This table holds calculated maximum gap near the Fermi level, distance to the site's neighbours and change in volume per atom for 6 point defects in crystals that contain indium. The calculations used PBE as implemented in VASP.

| crystal | crystal structure | defect | max. gap near the Fermi level (eV) | mean distance to neighbours (Å) | change in volume (%) |
|---|---|---|---|---|---|
| AlIn3O6 | R3 | Ge-doped, cell of 40 atoms | 1.4 | 1.988 | -0.54 |
| Al3InAs4 | P-43m | Mg-doped, cell of 32 atoms | 1.1 | 2.603 | 0.98 |
| Sc2InN3 | P-3m1 | O-doped, cell of 24 atoms | 1.1 | 2.346 | -0.03 |
| Ga3InO6 | Cm | 11.1% Pb | 1.1 | 2.192 | 4.68 |
| GaIn5P6 | P3m1 | 6.67% Sn | 0.2 | 2.587 | 0.91 |
| GaInS3 | Cm | 25% Cd | 0.3 | 2.695 | 4.36 |

A larger distance to the site's neighbours mostly goes with a smaller maximum gap near the Fermi level in this table. Compare Mg-doped Al3InAs4 and GaIn5P6 with 6.67% Sn: distance to the site's neighbours 2.603 Å against 2.587 Å, maximum gap near the Fermi level 1.1 eV against 0.2 eV. Despite the larger distance to the site's neighbours, Mg-doped Al3InAs4 has the larger maximum gap near the Fermi level. GaInS3 with 25% Cd has the largest distance to the site's neighbours in the table (2.695 Å), and Ge-doped AlIn3O6 has the smallest distance to the site's neighbours (1.988 Å). Although Mg-doped Al3InAs4 and GaIn5P6 with 6.67% Sn are close in distance to the site's neighbours (2.603 Å and 2.587 Å), the maximum gap near the Fermi level of Mg-doped Al3InAs4 is 1.1 eV and that of GaIn5P6 with 6.67% Sn is 0.2 eV.